The table below gives the effective hole mass and band gap of 18 single layers that contain sulfur. All values were calculated with r2SCAN+D3(BJ) in GPAW 26.7.0.

```
crystal       hole mass (mₑ)  band gap (eV)
Ga2TeS                  0.19            1.4
Hf3Se5S                 0.21            1.1
ZrHf2Se4S2              0.22            1.1
ZrSeS                   0.23            1.1
HfS2                    0.27            1.7
HfPtSe2S2               0.35            0.8
ZrHfSn2S8               0.38            1.7
W4Se7S                  0.42            1.7
Hf2SnS6                 0.44            1.5
ZnPS3                   0.49            2.7
Mo4Se7S                 0.61            1.6
SiS2                    0.63            2.1
Mo2TeSe2S               0.64            1.4
GaSb3Te2SeS3            0.75            0.7
GaInS3                  0.81            2.7
Pt2SnSe4S2              0.99            1.9
MnS2                    1.71            0.8
MoTeS                   4.71            1.1
```

Of the crystals in the table, MoTeS has the largest effective hole mass (4.71 mₑ) and Ga2TeS the smallest (0.19 mₑ). Sorting the crystals by band gap does not bring the effective hole mass into any recognisable order. If we separate the 3 crystals that contain molybdenum from the rest, their mean effective hole mass is 1.99 mₑ, against 0.54 mₑ for the rest.